### Data for crystals with the wurtzite structure: band gaps

Calculations with PBE in FLEUR were performed for 9 crystals with the wurtzite structure, and the resulting band gaps are collected in the table below. The structures used here were obtained beforehand by relaxation with r2SCAN. The mean atomic mass in the table is not a result of the calculations but follows from the formula.

\begin{tabular}{lrr}
\hline
crystal & band gap (eV) & mean atomic mass (u) \\
\hline
SiGe & 0.45 & 50.4 \\
CuCl & 0.63 & 49.5 \\
GaP & 1.38 & 50.3 \\
CdS & 1.17 & 72.2 \\
ZnS & 2.22 & 48.7 \\
CdTe & 0.70 & 120.0 \\
AlN & 4.25 & 20.5 \\
InAs & 0.00 & 94.9 \\
InS & 0.00 & 73.4 \\
\hline
\end{tabular}

For most entries, a higher mean atomic mass is accompanied by a smaller band gap. CdS and CuCl run against this tendency. Although CdS has the higher mean atomic mass (72.2 u, compared with 49.5 u for CuCl), its band gap of 1.17 eV is larger than the 0.63 eV of CuCl.